Calculations with PET-OMAD-S+D3(BJ) in UPET gave layer spacing and mean nearest-neighbour distance for 12 sheets that contain sulfur, as tabulated below.

```
crystal                            form  layer spacing (Å)  mean nearest-neighbour distance (Å)
ZnGa2S4                        2 layers              11.83                               2.2596
ZrTiSeS5                       2 layers               8.67                               2.3279
WS2        turned 180°, S over a hollow               5.83                               2.3895
W2SeS3                         5 layers               5.97                               2.4085
GaInS2           turned 180°, S over Ga               7.72                               2.4175
ZrPtSe2S2                      2 layers               5.66                               2.4652
HfS2                           3 layers               5.57                               2.5176
ZrHf2S6                        2 layers               5.57                               2.5193
In2S3       parallel, S over a deeper S               8.57                               2.5565
HfSnSe2S2                      4 layers               5.77                               2.5760
Sb2S3                          2 layers               8.88                               2.6801
Bi2S3                          2 layers               8.95                               2.7460
```

Mean nearest-neighbour distance is largest for Bi2S3 (2.7460 Å) and smallest for ZnGa2S4 (2.2596 Å). Knowing layer spacing gives no clear indication of mean nearest-neighbour distance for these crystals.